This page gives calculated mean nearest-neighbour distance, density, static permittivity and refractive index for 6 crystals that contain silicon. The calculations were done in the unnamed plane-wave code at the PBE level.

| crystal | structure | mean nearest-neighbour distance (Å) | density (g/cm³) | static relative permittivity | long-wavelength refractive index |
|---|---|---|---|---|---|
| Rb2SiF6 | Fm-3m | 2.023 | 3.225 | 5.88 | 1.4 |
| LuNbSiGeO8 | I-4m2 | 1.776 | 5.933 | 17.49 | 2.2 |
| Zn4SiGe3N8 | P1 | 1.873 | 5.340 | 10.44 | 2.4 |
| SiGe5N8 | I-4 | 1.821 | 5.282 | 11.69 | 2.4 |
| ZrSi2N4 | Pm | 1.801 | 3.881 | 12.25 | 2.4 |
| Si7SnC8 | Pm | 1.904 | 3.825 | 11.08 | 2.7 |

In terms of density, Rb2SiF6 sits at the low end with 3.225 g/cm³ and LuNbSiGeO8 at the high end with 5.933 g/cm³. There is a rough trend that the density is lower where the mean nearest-neighbour distance is larger.

Zn4SiGe3N8 and ZrSi2N4 go the other way. Although the mean nearest-neighbour distance of Zn4SiGe3N8 (1.873 Å) is larger than that of ZrSi2N4 (1.801 Å), the density of Zn4SiGe3N8 (5.340 g/cm³) is higher than that of ZrSi2N4 (3.881 g/cm³). The 3 crystals that contain germanium have a mean density of 5.518 g/cm³, the others one of 3.644 g/cm³.